**Crystals that contain magnesium: minimum direct gaps**

We calculated the minimum direct gaps of 8 crystals that contain magnesium. The method was PBEsol, and the program was CP2K. Structural relaxation was done separately, using PBE. The mean atomic mass in the table comes from the formula alone. No calculation was needed for it.

```
crystal	mean atomic mass (u)	minimum direct gap (eV)
Mg2ZrSiO6 (R3)	26.39	4.66
MgZrAl2O6 (R32)	26.55	3.76
Mg3P2 (Ia-3)	26.97	1.53
MgZnO2 (R-3m)	30.42	2.57
MgZrO3 (I4/mcm)	32.71	1.88
MgNb2O6 (P4_2/mnm)	34.01	2.20
NaMgAs (P4/nmm)	40.74	0.78
Mg3Hg3Se5S (Cm)	91.80	0.17
```

The mean atomic mass generally decreases with increasing minimum direct gap. This holds for most, though not necessarily all, of the crystals. The trend does not hold for MgNb2O6 and Mg3P2. MgNb2O6 has a larger minimum direct gap than Mg3P2 (2.20 eV and 1.53 eV). Its mean atomic mass of 34.01 u is still higher than the 26.97 u of Mg3P2. The minimum direct gap of Mg2ZrSiO6 is the largest in this set, at 4.66 eV. At the other end, Mg3Hg3Se5S has a minimum direct gap of 0.17 eV. Of the crystals listed, 5 contain oxygen. These have a mean minimum direct gap of 3.01 eV, compared with 0.83 eV for the remainder.